# Computed estimated Vickers hardness, elastic constant C13 and isotopically pure lattice thermal conductivity at 300 K for crystals that contain indium

The table below lists the estimated Vickers hardness, elastic constant C13 and isotopically pure lattice thermal conductivity at 300 K of 8 crystals that contain indium, all calculated with PET-OMAD-S in UPET.

| crystal | estimated Vickers hardness (GPa) | C13 (GPa) | lattice thermal conductivity at 300 K, single isotopes (W/(m K)) |
|---|---|---|---|
| AlGa3InSb5 (R3m) | 3.72 | 25 | 11.01 |
| AlIn4As5 (R3m) | 3.93 | 32 | 13.44 |
| AlGa2In2As5 (R3m) | 4.54 | 32 | 12.93 |
| InAlSb2 (P-4m2) | 3.63 | 36 | 13.15 |
| AlGa2In2P5 (R3m) | 5.49 | 40 | 27.41 |
| AlGa2InP4 (P-4m2) | 5.76 | 58 | 29.70 |
| In2BP3 (I-4m2) | 5.63 | 64 | 13.51 |
| Al2Ga3InN6 (P-4m2) | 13.35 | 141 | 65.31 |

The highest elastic constant C13 in the table belongs to Al2Ga3InN6 (141 GPa), the lowest to AlGa3InSb5 (25 GPa). If the crystals are compared in pairs, the one with the higher isotopically pure lattice thermal conductivity at 300 K mostly has the higher elastic constant C13 too. The trend does not hold for AlIn4As5 and InAlSb2. With 13.44 W/(m K), AlIn4As5 has the higher isotopically pure lattice thermal conductivity at 300 K (against 13.15 W/(m K) for InAlSb2), but its elastic constant C13 is lower: 32 GPa against 36 GPa.